Values of band gaps are given for 12 crystals of space group R-3m that contain bromine. They were obtained from PBE calculations run in GPAW 26.7.0. Mean atomic mass: computed from the formula, independent of the calculations.

| crystal | mean atomic mass (u) | band gap (eV) |
|---|---|---|
| Li4BrCl3 | 27 | 5.062 |
| CsKBr2 | 83 | 4.236 |
| SrCaBr4 | 75 | 4.023 |
| SrMgBr4 | 72 | 2.624 |
| Mg2PBr | 40 | 1.121 |
| Mg2AsBr | 51 | 0.736 |
| NaInBr4 | 76 | 0.641 |
| Hg2BiBr | 173 | 0.000 |
| Mg2BiBr | 84 | 0.000 |
| Pb2BrN | 127 | 0.000 |
| Hg2AsBr | 139 | 0.000 |
| Hg2PBr | 128 | 0.000 |

Mean band gap: 0.000 eV for the 3 crystals that contain mercury, 2.049 eV for the rest. The table shows a broad inverse relation between band gap and mean atomic mass: a larger band gap usually accompanies a lower mean atomic mass. Counter to this, CsKBr2 combines a larger band gap than Mg2AsBr (4.236 eV against 0.736 eV) with a higher mean atomic mass (83 u against 51 u).